**Density, formation energy, volume per atom and band gap of crystals that contain barium from calculation**

The table below gives the density, formation energy, volume per atom and band gap for 7 crystals that contain barium. All values were obtained from r2SCAN+D3(BJ)-ATM calculations carried out in the unnamed code.

```
crystal	structure	density (g/cm³)	formation energy (eV/atom)	volume per atom (Å³)	band gap (eV)
BaCaHf2O6	I-42m	7.675	-3.6441	13.6	4.7
BaZrO3	I4/mcm	6.216	-3.6416	14.8	3.8
BaSrZrHfO6	P4/nmm	6.837	-3.6415	14.3	4.0
Ba2TaBiO6	R-3	8.059	-2.8080	15.7	2.9
Ba2TaBiO6	Fm-3m	7.979	-2.7923	15.8	3.0
BaZnSO	Cmcm	5.400	-2.1104	19.3	2.7
BaPdS2O	Cmcm	5.374	-1.2555	20.0	0.0
```

- The band gap ranges from 0.0 eV for BaPdS2O to 4.7 eV for BaCaHf2O6.
- A larger volume per atom is, for most of the crystals, accompanied by a smaller band gap.
- This trend is not without exceptions. Ba2TaBiO6 (Fm-3m) has a larger volume per atom than Ba2TaBiO6 (R-3) (15.8 Å³ against 15.7 Å³), yet its band gap is larger (3.0 eV against 2.9 eV).